# Calculated lattice parameter c and volume per atom of crystals of the WC type

The table lists the lattice parameter c and volume per atom of 9 crystals of the WC type, all calculated with revPBE in GPAW 26.7.0.

| crystal | c (Å) | volume per atom (Å³) |
|---|---|---|
| TaN | 2.910 | 11.05 |
| AlCo | 3.834 | 12.58 |
| AlRu | 3.935 | 14.32 |
| RuRe | 4.376 | 14.42 |
| VAl | 4.439 | 14.82 |
| AlPt | 3.991 | 15.50 |
| NbP | 3.345 | 16.17 |
| HfS | 3.471 | 17.53 |
| YTe | 4.058 | 30.06 |

TaN has the smallest volume per atom of the set and YTe the largest, with 11.05 Å³ and 30.06 Å³. Knowing the volume per atom of a crystal here tells little about its lattice parameter c.